**Table of elastic constant C44, shear modulus, Debye temperature and formation energy for crystals that contain lithium**

SevenNet 0.13.0 calculations with SevenNet-0 gave the elastic constant C44, shear modulus, Debye temperature and formation energy of the 8 crystals that contain lithium tabulated below.

```
crystal             C44 (GPa)  shear modulus (GPa)  elastic Debye temperature (K)  formation energy (eV/atom)
Li5Al4 (P-3m1)          14.41                 16.1                         413.61                      -0.182
Ba2LiAlO4 (P4/mmm)      24.15                 34.2                         350.04                      -2.463
Li2ScInO4 (I-4m2)       64.55                 53.1                         511.40                      -2.375
LiZr2BiO6 (R3)          38.91                 43.5                         373.67                      -2.600
LiTaO2 (P6_3/mmc)       41.91                 56.3                         384.14                      -2.327
LiAlSe2 (R3m)           12.56                 15.5                         248.24                      -1.001
Li2TaBiO6 (R3)          70.71                 61.2                         424.85                      -1.970
Sr2LiRuO6 (I4/m)        30.20                 31.9                         361.91                      -1.915
```

Shear modulus and elastic constant C44 tend to rise together: a higher shear modulus mostly means a higher elastic constant C44. Against this, Ba2LiAlO4 has a higher shear modulus than Sr2LiRuO6 (34.2 GPa against 31.9 GPa) but a lower elastic constant C44 (24.15 GPa against 30.20 GPa). Li2TaBiO6 has the highest elastic constant C44 in the table (70.71 GPa), LiAlSe2 the lowest elastic constant C44 (12.56 GPa).